Films with (100) faces and their computed work function, density of states near the Fermi level and surface energy

The table below lists work function, density of states near the Fermi level and surface energy for 8 films with (100) faces, all calculated with PBE in VASP.

```
crystal	crystal structure	film	work function (eV)	DOS within 0.2 eV of the Fermi level (states/eV per atom)	surface energy (J/m²)
Zr4Hf2C3N3(100)	C2/m	4.9 Å	3.29	0.5	3.228
MnFe6(100)	C2/m	8.9 Å	4.20	1.1	2.625
ZrVSi(100)	P4/nmm	7.4 Å	3.90	0.9	2.449
TiTaN(100)	Cmmm	10.5 Å	3.49	0.8	2.261
RuWN(100)	P4/nmm	4.2 Å	4.62	0.7	2.098
TiCu2Mo(100)	Pmn2_1	8.8 Å	4.49	0.9	1.588
TiNiSiGe(100)	Pmn2_1	7.7 Å	4.31	0.6	1.147
RuMoN2(100)	Pnnm	9.9 Å	4.78	0.7	0.955
```

The highest surface energy in the table belongs to Zr4Hf2C3N3(100) (3.228 J/m²), the lowest to RuMoN2(100) (0.955 J/m²). There is a clear tendency in the table for a higher surface energy to come with a smaller work function. Look at MnFe6(100) and TiTaN(100) to see that the rule is not strict: MnFe6(100) has a higher surface energy (2.625 J/m² against 2.261 J/m²), but a larger work function (4.20 eV against 3.49 eV). Likewise, when we compare RuWN(100) with TiNiSiGe(100), we see a higher surface energy for RuWN(100) (2.098 J/m² vs. 1.147 J/m²) together with a larger work function (4.62 eV vs. 4.31 eV).